The table lists effective hole mass, minimum direct gap and effective electron mass for 9 crystals that contain silicon. All values were calculated with AM05 in SIESTA. Before these calculations, the structures had been relaxed with PBEsol.

| crystal | structure | hole mass (mₑ) | minimum direct gap (eV) | electron mass (mₑ) |
|---|---|---|---|---|
| SiSn | R3m | 0.11 | 0.419 | 0.1 |
| SiGe | R3m | 0.18 | 0.745 | 0.3 |
| Si9Ge5 | R3m | 0.17 | 0.972 | 0.3 |
| HfSi2SnO8 | Pm | 1.72 | 2.135 | 0.5 |
| HfSi2GeO8 | Imm2 | 1.59 | 2.512 | 0.4 |
| SiS2 | I-42d | 1.02 | 3.042 | 0.5 |
| Si5GeN8 | Pm | 1.02 | 4.130 | 0.5 |
| HfSiO4 | P2 | 2.23 | 4.851 | 1.9 |
| ZrSi2O6 | C2 | 4.21 | 5.500 | 0.8 |

Sorted by effective electron mass, the crystals show a mostly rising minimum direct gap. A crystal with a larger effective electron mass usually has a larger minimum direct gap. HfSi2SnO8 and HfSi2GeO8 break the trend. The effective electron mass is larger for HfSi2SnO8 (0.5 mₑ) than for HfSi2GeO8 (0.4 mₑ). The minimum direct gap is smaller for HfSi2SnO8 (2.135 eV) than for HfSi2GeO8 (2.512 eV). ZrSi2O6 has the largest minimum direct gap in the table, 5.500 eV. The smallest minimum direct gap belongs to SiSn, with 0.419 eV.